Calculated density of states near the Fermi level and surface energy of films with (010) faces

Below are 10 films with (010) faces with their density of states near the Fermi level and surface energy, each calculated with PBEsol using VASP 6.6.1.

| crystal | crystal structure | film | DOS within 0.2 eV of the Fermi level (states/eV per atom) | surface energy (J/m²) |
|---|---|---|---|---|
| HfTiN2(010) | C2/m | 9.3 Å | 0.4 | 2.916 |
| PdPtGe2(010) | Pmc2_1 | 18.5 Å | 0.4 | 1.871 |
| Co4Rh(010) | Immm | 7.0 Å | 1.3 | 2.778 |
| Pd2Ir(010) | Cmmm | 5.8 Å | 1.7 | 2.727 |
| TiTa2NbO8(010) | Imm2 | 10.3 Å | 0.5 | 0.824 |
| Ti3SeS2(010) | Cm | 6.5 Å | 0.8 | 1.712 |
| TiMo2(010) | P2_1/m | 4.4 Å | 1.4 | 2.726 |
| IrRuGe2(010) | Pmn2_1 | 11.8 Å | 0.6 | 2.428 |
| Ta3B4(010) | Immm | 8.2 Å | 0.5 | 4.059 |
| Zr5HfN6(010) | C2/m | 14.5 Å | 0.4 | 2.840 |

The surface energy is highest for Ta3B4(010), with 4.059 J/m², and lowest for TiTa2NbO8(010), with 0.824 J/m². Sorting the crystals by density of states near the Fermi level does not put them in any recognizable order of surface energy. Taking only the 4 crystals that contain titanium, the mean surface energy is 2.044 J/m². The remaining crystals average 2.784 J/m².